Crystals that contain barium: calculated c-axis Drude plasma energy, mean nearest-neighbour distance and electron mean free path at 300 K

The c-axis Drude plasma energy, mean nearest-neighbour distance and electron mean free path at 300 K of 17 crystals that contain barium were obtained from r2SCAN calculations performed with the unnamed plane-wave code and are collected in the table.

| crystal | structure | c-axis Drude plasma energy (eV) | mean nearest-neighbour distance (Å) | electron mean free path at 300 K (nm) |
|---|---|---|---|---|
| BaMgGa | P4/nmm | 0.9 | 3.1013 | 4.6 |
| BaRu2As2 | I4/mmm | 2.3 | 2.6310 | 9.8 |
| BaAlGa | P-6m2 | 1.6 | 2.9419 | 4.4 |
| BaAuSi2Ge | I4mm | 2.2 | 2.7204 | 9.8 |
| BaAu2 | P6/mmm | 3.2 | 3.0267 | 13.8 |
| BaGa3Cu | I4mm | 4.4 | 2.7218 | 6.2 |
| BaRh2As2 | I4/mmm | 3.9 | 2.6427 | 4.1 |
| BaAlSi | P-6m2 | 2.3 | 2.8583 | 3.1 |
| BaMgGa3 | I-4m2 | 3.3 | 2.8450 | 6.7 |
| BaAl2AuGe | I4mm | 2.0 | 2.7581 | 9.6 |
| BaGa3Pt | I4mm | 4.1 | 2.7321 | 6.2 |
| BaSi2 | CdI2 type | 3.0 | 2.7327 | 9.0 |
| BaIn2AuGe | I4mm | 2.7 | 2.8592 | 10.4 |
| BaNiCu2 | R3m | 2.8 | 2.5575 | 10.4 |
| BaCuGe3 | I4mm | 2.1 | 2.7100 | 14.3 |
| BaMgAl3 | I-4m2 | 2.8 | 2.9096 | 10.5 |
| BaCuSn3 | I4mm | 2.1 | 2.8621 | 13.9 |

For the crystals listed, the c-axis Drude plasma energy does not follow the electron mean free path at 300 K in any evident way. The mean electron mean free path at 300 K is 5.6 nm for the 5 crystals that contain gallium and 9.9 nm for those that do not.